## Band gap, volume per atom and effective hole mass across crystals with the cubic perovskite structure

The values in this table are band gap, volume per atom and effective hole mass for 6 crystals with the cubic perovskite structure, calculated in SIESTA at the vdW-DF-cx level.

```
crystal,band gap (eV),volume per atom (Å³),hole mass (mₑ)
CsPbI3,1.3,49.86,0.121
CsPbBr3,1.6,41.49,0.151
CsPbCl3,2.0,36.39,0.196
KPbCl3,1.9,34.65,0.171
CsPbF3,2.9,22.80,0.350
BaTiO3,1.8,12.66,1.103
```

The effective hole mass and the volume per atom broadly run in opposite directions here. A larger effective hole mass usually means a smaller volume per atom, though not in every case. An example that does not fit is CsPbCl3 against KPbCl3: 0.196 mₑ against 0.171 mₑ in effective hole mass, but 36.39 Å³ against 34.65 Å³ in volume per atom, so the volume per atom of CsPbCl3 is larger. The volume per atom increases step by step along CsPbF3 22.80 Å³, CsPbCl3 36.39 Å³, CsPbBr3 41.49 Å³, CsPbI3 49.86 Å³, where one element goes down the group.